Computed effective electron mass and band gap for a set of crystals of four elements

Listed below are 6 crystals of four elements together with their effective electron mass and band gap, as calculated with r2SCAN in VASP 6.6.1. The geometries used here come from an earlier relaxation with PBE. Unlike the other columns, the mean atomic mass is not calculated but read off from the formula.

```
crystal            electron mass (mₑ)  band gap (eV)  mean atomic mass (u)
Zr2TiSiO8 (I-4m2)                 1.6          3.959                  32.2
LaLuAl2O6 (I-42m)                 0.7          4.404                  46.4
Pb3TeSeS (P3m1)                   0.2          0.861                 143.4
Mg4SiSnO8 (F-43m)                 0.3          3.669                  26.6
K2Si2Pb2O7 (P-3)                  0.6          3.472                  50.8
Ga2In3AsP4 (R3m)                  0.1          0.727                  68.3
```

The band gap is largest for LaLuAl2O6 (4.404 eV) and smallest for Ga2In3AsP4 (0.727 eV). Crystals with a larger effective electron mass mostly show a larger band gap too, even if a few do not follow this pattern. A counterexample is provided by Zr2TiSiO8 and LaLuAl2O6. With an effective electron mass of 1.6 mₑ, Zr2TiSiO8 lies above LaLuAl2O6 at 0.7 mₑ, but its band gap, at 3.959 eV, is smaller than the 4.404 eV found for LaLuAl2O6.